**Table of formation energy, mean nearest-neighbour distance, maximum zone-centre phonon frequency without LO shift and minimum optical phonon frequency: crystals that contain tungsten**

The table lists formation energy, mean nearest-neighbour distance, maximum zone-centre phonon frequency without LO shift and minimum optical phonon frequency for 6 crystals that contain tungsten, calculated with PBE in SIESTA.

| crystal | formation energy (eV/atom) | mean nearest-neighbour distance (Å) | max. phonon at Γ, no LO shift (cm⁻¹) | min. optical phonon at Γ (cm⁻¹) |
|---|---|---|---|---|
| TaW3 (Fm-3m) | -0.088 | 2.7847 | 199 | 172.9 |
| V2W (cubic Laves) | -0.047 | 2.6194 | 456 | 143.9 |
| NbWO4 (Cmmm) | -2.216 | 2.0093 | 671 | 124.2 |
| WO3 (Cmcm) | -2.179 | 1.8239 | 978 | 78.5 |
| InCuW2O8 (P2) | -1.888 | 1.9129 | 838 | 75.1 |
| LiWO3 (R-3c) | -2.239 | 1.9874 | 811 | -63.8 |

Mean nearest-neighbour distance ranges from 1.8239 Å for WO3 to 2.7847 Å for TaW3. Each crystal's rank in maximum zone-centre phonon frequency without LO shift, counted from the top, equals its rank in mean nearest-neighbour distance counted from the bottom.

In this table, a frequency below zero marks an imaginary mode and thus a structure that is not stable in this form.